What follows is a table of 11 crystals that contain ruthenium together with their Poisson's ratio, longitudinal speed of sound, transverse speed of sound and minimum optical phonon frequency. The values are not measured but calculated, using PET-OMat-S as implemented in UPET 0.3.1.

| crystal | Poisson's ratio | longitudinal speed of sound (km/s) | transverse speed of sound (km/s) | min. optical phonon at Γ (cm⁻¹) |
|---|---|---|---|---|
| Al2FeRuO6 (R3) | 0.29 | 7.608 | 4.2 | 166.48 |
| Al3NiRu (I4mm) | 0.26 | 6.802 | 3.9 | 151.37 |
| ZnRu3N (Pm-3m) | 0.29 | 6.316 | 3.4 | 51.90 |
| Ru4Si3Ge (Pm) | 0.30 | 6.351 | 3.4 | 118.58 |
| Ru2MoSi6 (Immm) | 0.33 | 6.429 | 3.2 | 100.84 |
| Cr3Ru3P2 (Pm) | 0.33 | 6.237 | 3.1 | 102.27 |
| Fe2PdRu (Pmmm) | 0.20 | 4.864 | 3.0 | 104.49 |
| Nb3V3Ru2 (R3m) | 0.35 | 5.960 | 2.9 | 133.78 |
| CoRu3Si8 (R-3m) | 0.40 | 6.232 | 2.6 | 73.62 |
| TaNbRu2 (P2/m) | 0.34 | 5.258 | 2.6 | 62.96 |
| RhRu3W2Mo2 (Pm) | 0.36 | 5.233 | 2.5 | 78.25 |

The transverse speed of sound broadly moves against the Poisson's ratio, so that crystals whose Poisson's ratio is higher tend to have a transverse speed of sound that is lower. Compare Ru4Si3Ge and Fe2PdRu. Although the Poisson's ratio of Ru4Si3Ge is higher (0.30 against 0.20), its transverse speed of sound (3.4 km/s) is higher than the 3.0 km/s of Fe2PdRu.